### Computed formation energy and band gap of selected crystals that contain oxygen

Below are the formation energy and band gap of 7 crystals that contain oxygen. None of these values is measured: each was calculated with r2SCAN, using GPAW.

| crystal | formation energy (eV/atom) | band gap (eV) |
|---|---|---|
| Sr3HfTi2O9 (P4/mmm) | -3.4748 | 2.245 |
| TiWO4 (Pmmm) | -2.5946 | 0.000 |
| ZnO (P6_3mc) | -1.6279 | 1.173 |
| BaCuO2 (Cmmm) | -1.6971 | 0.000 |
| TaPO (P2_1/c) | -1.5198 | 0.000 |
| ZrHf2Pb3O9 (P4/mmm) | -2.6976 | 2.883 |
| TaNbO5 (Cmcm) | -2.8334 | 1.754 |

The band gap and the formation energy broadly move in opposite directions. A crystal with a larger band gap will usually have a lower formation energy, though not always. ZnO and TiWO4 go against this tendency. The band gap is larger for ZnO (1.173 eV) than for TiWO4 (0.000 eV), whereas the formation energy of ZnO, -1.6279 eV/atom, is higher than that of TiWO4, -2.5946 eV/atom.